Using VASP 6.6.1 with PBEsol, we calculated the density, effective hole mass and mean nearest-neighbour distance of 10 crystals of space group P2/m, and the results are collected in the table.

<table>
<tr><th>crystal</th><th>density (g/cm³)</th><th>hole mass (mₑ)</th><th>mean nearest-neighbour distance (Å)</th></tr>
<tr><td>ScAl2In3N6</td><td>6.6</td><td>0.5</td><td>2.17</td></tr>
<tr><td>ZrGe2SnO8</td><td>6.1</td><td>1.5</td><td>1.93</td></tr>
<tr><td>Li2YSbTe4</td><td>5.5</td><td>0.2</td><td>3.00</td></tr>
<tr><td>YSc4InN6</td><td>5.4</td><td>0.4</td><td>2.26</td></tr>
<tr><td>Zr3SiO8</td><td>5.2</td><td>2.1</td><td>1.96</td></tr>
<tr><td>MgCuHBr2</td><td>4.3</td><td>1.1</td><td>2.24</td></tr>
<tr><td>NaMgHI2</td><td>3.9</td><td>0.7</td><td>2.64</td></tr>
<tr><td>Ca2Mg4Se3S3</td><td>3.5</td><td>0.4</td><td>2.70</td></tr>
<tr><td>Si3Ge</td><td>3.2</td><td>0.2</td><td>2.36</td></tr>
<tr><td>BaCaMg4P4</td><td>2.9</td><td>0.3</td><td>2.68</td></tr>
</table>

At 3.00 Å, the mean nearest-neighbour distance of Li2YSbTe4 is the largest listed. ZrGe2SnO8 sits at the other end with 1.93 Å. Sorting by effective hole mass shows a tendency: the larger the effective hole mass, the smaller the mean nearest-neighbour distance, with some departures. For Ca2Mg4Se3S3 (effective hole mass 0.4 mₑ, mean nearest-neighbour distance 2.70 Å) and Si3Ge (effective hole mass 0.2 mₑ, mean nearest-neighbour distance 2.36 Å), the tendency fails: the larger effective hole mass belongs to Ca2Mg4Se3S3, yet its mean nearest-neighbour distance is larger. NaMgHI2 is another exception: its effective hole mass is larger than that of YSc4InN6 (0.7 mₑ vs. 0.4 mₑ), yet its mean nearest-neighbour distance is larger (2.64 Å vs. 2.26 Å).